# Computed longitudinal speed of sound, Young's modulus, minimum direct gap and elastic constant C12 for crystals of space group R3m

The table gives the longitudinal speed of sound, Young's modulus, minimum direct gap and elastic constant C12 calculated for 15 crystals of space group R3m. The calculations were performed with VASP at the PBEsol level.

| crystal | longitudinal speed of sound (km/s) | Young's modulus (GPa) | minimum direct gap (eV) | C12 (GPa) |
|---|---|---|---|---|
| GaBN2 | 8.98 | 340.94 | 3.311 | 178 |
| Sc2AlInN4 | 8.44 | 333.84 | 1.526 | 128 |
| Y2ScAlN4 | 8.06 | 285.06 | 1.052 | 130 |
| Y2ScInN4 | 7.21 | 272.97 | 1.421 | 109 |
| Al2AsP | 6.66 | 108.16 | 2.123 | 51 |
| Ga4AsP3 | 5.76 | 125.92 | 1.215 | 47 |
| Al5SbAs4 | 5.50 | 92.81 | 0.710 | 42 |
| SrZrO2 | 5.12 | 91.40 | 0.671 | 95 |
| InBSbP | 5.08 | 115.57 | 0.632 | 41 |
| MgZn3Se2S2 | 4.85 | 67.84 | 1.531 | 48 |
| CuSeCN | 4.31 | 40.55 | 2.047 | 31 |
| BeHgS2 | 4.29 | 75.89 | 0.827 | 43 |
| NaAsSe2 | 4.04 | 58.93 | 1.233 | 28 |
| AlIn3Sb3P | 3.96 | 61.77 | 0.229 | 33 |
| NaAgCl2 | 3.11 | 8.08 | 1.942 | 27 |

A higher longitudinal speed of sound is generally accompanied by a higher elastic constant C12, although the trend is not strict. A deviation is observed for Al5SbAs4 compared with MgZn3Se2S2. Its longitudinal speed of sound is higher (5.50 km/s against 4.85 km/s), but its elastic constant C12 (42 GPa) is lower than that of MgZn3Se2S2 (48 GPa). A further exception is found for Ga4AsP3 and SrZrO2. Although the longitudinal speed of sound of Ga4AsP3 is higher (5.76 km/s against 5.12 km/s), its elastic constant C12 is lower (47 GPa against 95 GPa).